### Crystals of space group C2: band gaps

Here you will find calculated values of the band gaps for 8 crystals of space group C2. The calculations were done with r2SCAN in GPAW 26.7.0. The crystal structures had been relaxed with PBEsol before these calculations were made. Unlike the other columns, the mean atomic mass was not calculated but taken from the formula of each crystal.

```
crystal      mean atomic mass (u)  band gap (eV)
In2Cu2Te3S                     96           0.41
V2ZnCdO7                       36           2.71
In2Ag2Te3Se                   113           0.49
ZrSi2O6                        27           5.85
HfSi2O6                        37           5.76
VInAs                          80           0.00
Al8Cu3Ir                       50           0.00
TiSi2O6                        22           4.79
```

Consider TiSi2O6 4.79 eV, ZrSi2O6 5.85 eV, HfSi2O6 5.76 eV. Here a single element moves down its group, yet the band gap follows no single direction. In most cases, a crystal whose mean atomic mass is higher has a band gap that is smaller, although there are exceptions. In2Ag2Te3Se and Al8Cu3Ir go against this tendency. The mean atomic mass of In2Ag2Te3Se (113 u) is higher than that of Al8Cu3Ir (50 u), yet its band gap (0.49 eV) is larger than the band gap of Al8Cu3Ir (0.00 eV).